# Computed minimum direct gap, electron affinity and ionisation energy across films that contain oxygen

This page gives calculated minimum direct gap, electron affinity and ionisation energy for 9 films that contain oxygen. The calculations were done in GPAW 26.7.0 with local orbitals at the PBE level. Before these calculations, all structures were relaxed with PBEsol.

\begin{tabular}{lrrrrr}
\hline
crystal & crystal structure & film & minimum direct gap (eV) & electron affinity (eV) & ionisation energy (eV) \\
\hline
SiGeO4(100) & Pmn2\_1 & 7.0 Å & 0.9 & 5.8 & 6.7 \\
Ga2O3(10-11) & R-3c & 8.3 Å & 1.9 & 5.4 & 7.3 \\
TeO2(101) & P4\_32\_12 & 8.1 Å & 2.2 & 3.4 & 5.6 \\
MgZnO2(100) & Pmn2\_1 & 4.9 Å & 2.3 & 3.5 & 5.7 \\
CaTiO3(001) & Pnma & 10.7 Å & 2.7 & 3.5 & 6.2 \\
TiZnO3(10-11) & R-3 & 8.4 Å & 2.7 & 4.0 & 6.7 \\
LiTaO3(11-20) & R3c & 7.7 Å & 3.0 & 4.0 & 7.0 \\
HfTiO4(100) & C2 & 7.3 Å & 3.1 & 4.6 & 7.7 \\
GeO2(100) & P4\_12\_12 & 9.9 Å & 3.3 & 4.8 & 8.1 \\
\hline
\end{tabular}

There is a rough trend that the electron affinity is larger where the ionisation energy is higher. The trend breaks for HfTiO4(100) and SiGeO4(100). HfTiO4(100) has an ionisation energy of 7.7 eV and SiGeO4(100) one of 6.7 eV, yet the electron affinity is 4.6 eV for HfTiO4(100) and 5.8 eV for SiGeO4(100), so smaller for HfTiO4(100). In terms of electron affinity, TeO2(101) sits at the low end with 3.4 eV and SiGeO4(100) at the high end with 5.8 eV.